Effective hole mass and minimum direct gap of crystals that contain tin

The table below gives the effective hole mass and minimum direct gap of 12 crystals that contain tin. I calculated all values with PBE in CP2K.

| crystal | hole mass (mₑ) | minimum direct gap (eV) |
|---|---|---|
| SiGe2SnO8 (Cmmm) | 1.55 | 1.09 |
| Ge3SnO8 (Cmmm) | 1.46 | 0.79 |
| HfSi2SnO8 (P3) | 1.53 | 3.40 |
| GeSnO4 (P6_3) | 3.03 | 2.27 |
| GeSn3O8 (P2/m) | 1.59 | 0.43 |
| SrCaSn (Pnma) | 0.33 | 0.32 |
| HfCd2SnO6 (R3) | 2.45 | 1.81 |
| ZrGe2SnO8 (Cmmm) | 1.69 | 1.25 |
| Zn4SnS5 (R3m) | 0.86 | 1.48 |
| Si2GeSnO8 (P2/m) | 1.44 | 1.98 |
| Hf3SnS8 (I-42m) | 0.60 | 1.32 |
| Zr2HfSnO8 (P-4m2) | 1.46 | 2.33 |

- Sorting the crystals by minimum direct gap does not bring their effective hole masses into any recognizable pattern.
- Of the crystals in the table, 9 contain oxygen. Their mean effective hole mass is 1.80 mₑ, compared with 0.60 mₑ for the remaining ones.
- The effective hole mass is largest for GeSnO4 and smallest for SrCaSn, with values of 3.03 mₑ and 0.33 mₑ.